# Overview of bulk modulus and minimum optical phonon frequency for crystals of three elements

The table below lists the bulk modulus and minimum optical phonon frequency of 12 crystals of three elements, all calculated with PET-OMAD-S in UPET.

| crystal | bulk modulus (GPa) | min. optical phonon at Γ (cm⁻¹) |
|---|---|---|
| K4PCl (R-3m) | 9.82 | 59 |
| Pb7SeS6 (C2/m) | 52.64 | 36 |
| InCuAg2 (Pmn2_1) | 102.30 | 56 |
| Zn3Pt4Ge3 (P2/m) | 144.29 | 64 |
| Nb6AlPt (Pm-3) | 162.71 | 102 |
| Pt2SiGe (P2_1/c) | 172.62 | 11 |
| TiPt2Si (Pmc2_1) | 185.18 | 68 |
| SrWO3 (cubic perovskite) | 205.56 | 79 |
| Ta3SiC4 (P-43m) | 219.70 | 129 |
| HfTi2C3 (I4/mmm) | 242.38 | 166 |
| ZrTaC2 (R-3m) | 257.39 | 150 |
| Ti3WN4 (P-3m1) | 283.75 | 112 |

The highest bulk modulus in the table belongs to Ti3WN4 (283.75 GPa), the lowest bulk modulus to K4PCl (9.82 GPa). There is a rough trend that the minimum optical phonon frequency is higher where the bulk modulus is higher. Pt2SiGe and K4PCl go the other way. Although the bulk modulus of Pt2SiGe (172.62 GPa) is higher than that of K4PCl (9.82 GPa), the minimum optical phonon frequency of Pt2SiGe (11 cm⁻¹) is lower than that of K4PCl (59 cm⁻¹). The 3 crystals that contain carbon have a mean bulk modulus of 239.82 GPa, the others one of 146.54 GPa.